The values of net spin moment per atom and mean nearest-neighbour distance in the table come from PBE calculations in GPAW on 7 crystals that contain titanium.

```
crystal	structure	net moment per atom (μB)	mean nearest-neighbour distance (Å)
Y2TiGe2	P4/mbm	0.342	2.7718
TiF2	fluorite	0.667	2.2423
ZrTiN2	P-6m2	0.150	2.1971
Ti3Co3Si2Ge	P-6	0.047	2.4228
La2TiFeO6	Fm-3m	0.400	2.1231
HfTiWMoO8	Pmmm	0.223	2.0160
TiTe	rock salt	0.662	2.8475
```

The table places TiF2 at the top in net spin moment per atom, with 0.667 μB, and Ti3Co3Si2Ge at the bottom, with 0.047 μB. In this table, the mean nearest-neighbour distance and the net spin moment per atom show no clear relation.